# Computed elastic constant C44 and volume per atom of crystals that contain tungsten

This entry collects the elastic constant C44 and volume per atom of 8 crystals that contain tungsten. All values come from PET-OMat-S calculations run in UPET 0.3.1.

| crystal | C44 (GPa) | volume per atom (Å³) |
|---|---|---|
| K2NaWF6 (Fm-3m) | 13.44 | 16.64 |
| TaWSe8 (P422) | 20.30 | 22.73 |
| Hf3WO8 (P-4m2) | 54.49 | 11.01 |
| CoWAs (P4/nmm) | 72.44 | 13.72 |
| TaCu6W (P4/mmm) | 76.76 | 13.57 |
| V2ReW (Heusler) | 84.52 | 14.31 |
| Nb4WCN4 (R3m) | 146.77 | 11.04 |
| VW2CN2 (P3m1) | 163.85 | 9.96 |

On the whole, the elastic constant C44 runs against the volume per atom. Where the volume per atom is larger, the elastic constant C44 is usually lower. Among the crystals that break the pattern are V2ReW and Hf3WO8, where a larger volume per atom for V2ReW (14.31 Å³ against 11.01 Å³) goes with a higher elastic constant C44 (84.52 GPa against 54.49 GPa). Although Hf3WO8 and Nb4WCN4 are almost equal in volume per atom (11.01 Å³ and 11.04 Å³), they differ markedly in elastic constant C44 (54.49 GPa and 146.77 GPa). The elastic constant C44 ranges from 13.44 GPa for K2NaWF6 to 163.85 GPa for VW2CN2.